**Results for crystals of space group P2_12_12_1: lattice parameter b and lattice parameter a**

This table holds calculated lattice parameter b and lattice parameter a for 6 crystals of space group P2_12_12_1. The calculations used PBEsol and were run in GPAW. The atomic mass column is taken from the formula. It was not calculated.

| crystal | mean atomic mass (u) | b (Å) | a (Å) |
|---|---|---|---|
| NaAs | 49 | 6.19 | 5.92 |
| PdSeS | 72 | 5.72 | 5.62 |
| PbF2 | 82 | 5.17 | 5.11 |
| SnF2 | 52 | 5.06 | 5.03 |
| GeF2 | 37 | 4.92 | 4.89 |
| TeO2 | 53 | 4.90 | 4.29 |

NaAs and TeO2 mark the two ends of the lattice parameter b range. The value is 6.19 Å for NaAs and 4.90 Å for TeO2. Sorted by lattice parameter b, the crystals fall in exactly the same order as sorted by lattice parameter a.